### Calculated values of maximum zone-centre phonon frequency without LO shift and transverse speed of sound across crystals that contain strontium

Using PBEsol as implemented in VASP 6.6.1, we computed the maximum zone-centre phonon frequency without LO shift and transverse speed of sound of 16 crystals that contain strontium. The table below summarizes these values.

| crystal | structure | max. phonon at Γ, no LO shift (cm⁻¹) | transverse speed of sound (km/s) |
|---|---|---|---|
| SrTl | CsCl type | 91.9 | 1.539 |
| SrCuP | P6_3/mmc | 272.8 | 3.153 |
| Sr2BrN | R-3m | 373.1 | 2.536 |
| BaSrHfGeO6 | F-43m | 796.9 | 3.783 |
| SrMgTe2 | R-3m | 218.1 | 2.153 |
| Sr2NiCuSb2 | P-6m2 | 214.9 | 2.313 |
| SrMg2InSn | I4mm | 236.8 | 2.483 |
| Sr2TiSnO6 | Fm-3m | 819.3 | 4.156 |
| SrMg2 | P6_3/mmc | 243.6 | 2.659 |
| BaSrSi | half-Heusler | 167.6 | 1.842 |
| SrHCl | P6_3/mmc | 1024.4 | 2.689 |
| SrHfSe3 | cubic perovskite | 227.3 | 2.270 |
| Sr2AgAuO4 | C2/m | 559.5 | 2.132 |
| Sr2ScTaO6 | P4/mmm | 800.6 | 3.873 |
| SrCa2P2 | P-3m1 | 263.5 | 2.947 |
| SrMgSi | P4/nmm | 298.6 | 3.267 |

There is a broad tendency for the transverse speed of sound to be higher in crystals whose maximum zone-centre phonon frequency without LO shift is higher. An exception is Sr2AgAuO4: its maximum zone-centre phonon frequency without LO shift is higher than that of SrMg2 (559.5 cm⁻¹ against 243.6 cm⁻¹), yet its transverse speed of sound is lower (2.132 km/s against 2.659 km/s). Another case that runs against the trend involves Sr2BrN and SrCa2P2. Although the maximum zone-centre phonon frequency without LO shift of Sr2BrN is higher (373.1 cm⁻¹ versus 263.5 cm⁻¹), its transverse speed of sound (2.536 km/s) is lower than that of SrCa2P2 (2.947 km/s). For the 4 crystals that contain oxygen, the mean transverse speed of sound comes to 3.486 km/s, against 2.488 km/s for all others. Of all the entries, Sr2TiSnO6 reaches the highest transverse speed of sound, 4.156 km/s, whereas SrTl shows the lowest, 1.539 km/s.